**Worked example: Debye temperature, density and bulk modulus of crystals of space group P2/m**

Consider the following 9 crystals of space group P2/m. Their Debye temperature, density and bulk modulus were calculated using UPET 0.3.1 at the PET-OMat-S level, and the results are given in the table. The mean atomic mass listed here is fixed by the formula and is not part of the computed data.

```
crystal      elastic Debye temperature (K)  density (g/cm³)  bulk modulus (GPa)  mean atomic mass (u)
HfTi2TaN4                           554.36            10.15               269.4                  63.9
ZrHf2TiN4                           544.94            10.09               244.2                  69.0
FeNi2                               465.55             8.66               166.1                  57.7
Zr7HfN8                             581.53             7.99               238.3                  58.1
Sc4Fe3CoRh4                         370.73             7.33               115.6                  68.2
FeSeS                               540.88             6.08               125.8                  55.6
Ge3C                                367.05             5.28                69.2                  57.5
Sc7GaN8                             790.48             4.54               193.6                  31.0
NaCrTeS4                            273.60             3.28                33.3                  47.3
```

As a general tendency, where the bulk modulus is higher, the Debye temperature is higher too. Compare HfTi2TaN4 with Sc7GaN8: HfTi2TaN4 has the higher bulk modulus, 269.4 GPa as against 193.6 GPa, and yet its Debye temperature (554.36 K) is lower than that of Sc7GaN8 (790.48 K). Of the crystals listed, 4 contain nitrogen. Their mean bulk modulus is 236.4 GPa, against 102.0 GPa for the others. The bulk modulus is highest for HfTi2TaN4 (269.4 GPa) and lowest for NaCrTeS4 (33.3 GPa).